**Computed maximum zone-centre phonon frequency without LO shift, density of states at the Fermi level and c-axis thermal expansion coefficient at 300 K of selected crystals of two elements**

The table lists the maximum zone-centre phonon frequency without LO shift, density of states at the Fermi level and c-axis thermal expansion coefficient at 300 K of 6 crystals of two elements, calculated with PBEsol in VASP 6.6.1.

```
crystal  structure  max. phonon at Γ, no LO shift (cm⁻¹)  DOS at the Fermi level (states/eV per atom)  c-axis thermal expansion coefficient at 300 K (×10⁻⁶/K)
GaAs     NiAs type                                159.37                                          0.4                                                       35
SrGa2       P6/mmm                                223.84                                          0.4                                                       19
TaSi2       I4/mmm                                350.06                                          0.3                                                        8
MoP      NiAs type                                461.74                                          0.4                                                        6
TaN        WC type                                553.98                                          0.0                                                        4
TiN       P6_3/mmc                                653.67                                          0.6                                                        5
```

Among the listed crystals, c-axis thermal expansion coefficient at 300 K is largest for GaAs (35 ×10⁻⁶/K) and smallest for TaN (4 ×10⁻⁶/K). The data show a general trend of maximum zone-centre phonon frequency without LO shift falling with increasing c-axis thermal expansion coefficient at 300 K. TiN deviates from this trend: its c-axis thermal expansion coefficient at 300 K (5 ×10⁻⁶/K) exceeds that of TaN (4 ×10⁻⁶/K), yet its maximum zone-centre phonon frequency without LO shift (653.67 cm⁻¹) is higher than that of TaN (553.98 cm⁻¹).